# Calculated band gap, mean nearest-neighbour distance, maximum zone-centre phonon frequency without LO shift and effective hole mass for crystals that contain tellurium

This data set contains 15 crystals that contain tellurium. For each, VASP with PBE provides the calculated band gap, mean nearest-neighbour distance, maximum zone-centre phonon frequency without LO shift and effective hole mass.

```
crystal,structure,band gap (eV),mean nearest-neighbour distance (Å),"max. phonon at Γ, no LO shift (cm⁻¹)",hole mass (mₑ)
TiTeO4,Cmmm,0.8,2.02,647,2.0
Ca4TeCI2,C2/m,0.9,2.80,425,1.9
Mg5TeSe2S2,I-4m2,1.8,2.56,344,0.7
BaZrAg2Te4,Cmm2,1.3,2.85,233,0.6
RbKLa2Te4,C2/m,1.7,3.35,139,0.5
LiAlTe2,R3m,0.3,2.61,385,0.5
Mg4TeSe3,P-43m,2.1,2.63,307,0.5
Sb4Te3S3,C2/m,0.3,2.82,237,0.4
SrTe,rock salt,1.8,3.36,111,0.4
BiSbTe2Se,Cm,0.4,2.98,169,0.3
Cd6TeSe2S3,P31m,0.5,2.62,248,0.2
MgZn4Te5,R3m,1.1,2.69,274,0.2
GeTe,R3m,0.5,2.85,138,0.2
ZnCd2TeSe2,P3m1,0.5,2.62,205,0.2
MgCd2HgTe4,Amm2,0.3,2.85,239,0.1
```

At 647 cm⁻¹, the maximum zone-centre phonon frequency without LO shift of TiTeO4 is the highest in the table. SrTe sits at the other end with 111 cm⁻¹. The mean nearest-neighbour distance and the maximum zone-centre phonon frequency without LO shift tend to move in opposite directions: a larger mean nearest-neighbour distance usually comes with a lower maximum zone-centre phonon frequency without LO shift.

Ca4TeCI2 breaks the pattern relative to Cd6TeSe2S3. Its mean nearest-neighbour distance is larger (2.80 Å against 2.62 Å), while its maximum zone-centre phonon frequency without LO shift is higher (425 cm⁻¹ against 248 cm⁻¹). MgCd2HgTe4 and ZnCd2TeSe2 give another counterexample. Compared with ZnCd2TeSe2, MgCd2HgTe4 shows a larger mean nearest-neighbour distance (2.85 Å versus 2.62 Å) together with a higher maximum zone-centre phonon frequency without LO shift (239 cm⁻¹ versus 205 cm⁻¹). Ca4TeCI2 and GeTe have nearly the same mean nearest-neighbour distance (2.80 Å and 2.85 Å) but clearly different maximum zone-centre phonon frequencies without LO shift (425 cm⁻¹ and 138 cm⁻¹). Calculations of this kind cannot tell whether every crystal here can be made. Some of them exist only on paper.